For 8 crystals that contain tantalum, the maximum zone-centre phonon frequency without LO shift and Fermi velocity were calculated with PBEsol using VASP. The results are tabulated below. Mean atomic masses were taken from the chemical formulas, not from the calculations.

```json
[
  {"crystal": "Ta2WMo", "structure": "Immm", "max. phonon at Γ, no LO shift (cm⁻¹)": 231.45, "mean Fermi velocity (×10⁵ m/s)": 5.998, "mean atomic mass (u)": 160},
  {"crystal": "TaAl", "structure": "WC type", "max. phonon at Γ, no LO shift (cm⁻¹)": 334.56, "mean Fermi velocity (×10⁵ m/s)": 5.797, "mean atomic mass (u)": 104},
  {"crystal": "TaPd2", "structure": "Immm", "max. phonon at Γ, no LO shift (cm⁻¹)": 207.97, "mean Fermi velocity (×10⁵ m/s)": 5.238, "mean atomic mass (u)": 131},
  {"crystal": "TiTaSi2", "structure": "Cmmm", "max. phonon at Γ, no LO shift (cm⁻¹)": 380.96, "mean Fermi velocity (×10⁵ m/s)": 4.629, "mean atomic mass (u)": 71},
  {"crystal": "TaWC2", "structure": "P-3m1", "max. phonon at Γ, no LO shift (cm⁻¹)": 678.19, "mean Fermi velocity (×10⁵ m/s)": 4.539, "mean atomic mass (u)": 97},
  {"crystal": "TaPt", "structure": "Pmma", "max. phonon at Γ, no LO shift (cm⁻¹)": 180.92, "mean Fermi velocity (×10⁵ m/s)": 4.028, "mean atomic mass (u)": 188},
  {"crystal": "TaGe2Pb", "structure": "Pmm2", "max. phonon at Γ, no LO shift (cm⁻¹)": 255.02, "mean Fermi velocity (×10⁵ m/s)": 3.547, "mean atomic mass (u)": 133},
  {"crystal": "TaNbSiC", "structure": "Pmm2", "max. phonon at Γ, no LO shift (cm⁻¹)": 591.79, "mean Fermi velocity (×10⁵ m/s)": 2.909, "mean atomic mass (u)": 78}
]
```

Where the mean atomic mass was higher, the maximum zone-centre phonon frequency without LO shift was usually lower. TaWC2 and TiTaSi2 went against this tendency. TaWC2 had the higher mean atomic mass (97 u against 71 u), yet its maximum zone-centre phonon frequency without LO shift (678.19 cm⁻¹) was higher than that of TiTaSi2 (380.96 cm⁻¹). The highest maximum zone-centre phonon frequency without LO shift in the table belonged to TaWC2 (678.19 cm⁻¹), the lowest to TaPt (180.92 cm⁻¹).